## Table of crystals that contain iron with formation energy, density and volume per atom

What follows is a table of 11 crystals that contain iron. The formation energy, density and volume per atom in it were calculated at the PET-OMat-S level with UPET 0.3.1. The mean atomic mass isn't a calculated result. It follows directly from the chemical formula.

| crystal | structure | formation energy (eV/atom) | mean atomic mass (u) | density (g/cm³) | volume per atom (Å³) |
|---|---|---|---|---|---|
| MnInFeCo | F-43m | 0.16 | 71.13 | 8.8 | 13.410 |
| Fe2Co3Pd3 | P-4m2 | 0.00 | 75.97 | 9.7 | 12.953 |
| FeNi7 | Cmmm | -0.04 | 58.34 | 8.9 | 10.867 |
| MnFe2Co4Ni5 | Pmmm | -0.04 | 57.99 | 8.7 | 11.053 |
| Fe2CoCu3Pt2 | Pmm2 | -0.05 | 93.93 | 12.1 | 12.863 |
| Ga2FePt4Re | R-3m | -0.07 | 145.23 | 15.8 | 15.249 |
| MnFeNi9Pt | P4mm | -0.09 | 69.51 | 10.1 | 11.477 |
| Mg3FeB8 | Cmmm | -0.11 | 17.94 | 3.3 | 8.923 |
| Fe3Ni4Pd3Pt2 | P2/m | -0.12 | 92.64 | 11.7 | 13.186 |
| MnFeNi5Pt | Imma | -0.16 | 74.92 | 10.5 | 11.865 |
| FeMoB | Fmmm | -0.18 | 54.20 | 8.3 | 10.820 |

Looking down the columns, crystals with a higher mean atomic mass usually also show a larger volume per atom. For Fe2CoCu3Pt2 and MnInFeCo, the mean atomic mass is 93.93 u and 71.13 u, and the volume per atom is 12.863 Å³ and 13.410 Å³. Here the crystal with the higher mean atomic mass has the smaller volume per atom, against the tendency.